# Calculated Fermi velocities across crystals that contain titanium

We computed Fermi velocities with PW91 in Quantum ESPRESSO 7.5 for 6 crystals that contain titanium, and the table gives the results. For the structures, we relied on a prior relaxation with PBE. The mean atomic mass column is not a result of the calculations but follows from the formula.

```
crystal,mean Fermi velocity (×10⁵ m/s),mean atomic mass (u)
TiMoCN (R3m),5.12,42.5
TiAl2 (fluorite),4.08,33.9
Ti2CN (R-3m),5.87,30.4
TiGe (P6_3/mmc),3.12,60.2
TiPtN2 (R-3m),3.82,67.7
TiTa (CsCl type),3.61,114.4
```

At one end of the Fermi velocity range we find Ti2CN with 5.87 ×10⁵ m/s, and at the other end TiGe with 3.12 ×10⁵ m/s. The Fermi velocity and the mean atomic mass tend to move in opposite directions: where the Fermi velocity is higher, the mean atomic mass is mostly lower. The tendency does not hold for TiMoCN and TiAl2. The Fermi velocity is 5.12 ×10⁵ m/s for TiMoCN and 4.08 ×10⁵ m/s for TiAl2, while the mean atomic mass is 42.5 u and 33.9 u respectively, so the mean atomic mass of TiMoCN is higher. Taking the 3 crystals that contain nitrogen on their own gives a mean Fermi velocity of 4.94 ×10⁵ m/s, against 3.60 ×10⁵ m/s for the others.